This table lists the formation energy and volume per atom of 11 crystals that contain oxygen. All values were calculated with MACE-MPA-0 in MACE.

| crystal | structure | formation energy (eV/atom) | volume per atom (Å³) |
|---|---|---|---|
| AuPbO2 | P6_3/mmc | -0.7317 | 18.93 |
| CuBO2 | I-42d | -1.4778 | 8.46 |
| MgZnSn2O6 | R3 | -1.9581 | 11.79 |
| BaHfAg2O4 | C2/m | -2.1401 | 18.55 |
| GdGa3O6 | Cm | -2.3448 | 12.58 |
| ScBiO3 | P3m1 | -2.3697 | 13.67 |
| Zr3SnPb2O9 | P4/mmm | -2.4982 | 14.82 |
| ZrHfGe2O8 | C2/m | -2.6160 | 11.37 |
| Zr3TiO8 | I4/mmm | -3.2939 | 10.96 |
| KLaZrHfO6 | I-4 | -3.3635 | 14.03 |
| SrSc2HfO6 | R32 | -3.3694 | 12.89 |

We see no clear connection between the volume per atom and the formation energy of these crystals. The mean formation energy is -2.9429 eV/atom among the 4 crystals that contain zirconium and -2.0559 eV/atom among the others. The formation energy ranges from -3.3694 eV/atom for SrSc2HfO6 to -0.7317 eV/atom for AuPbO2.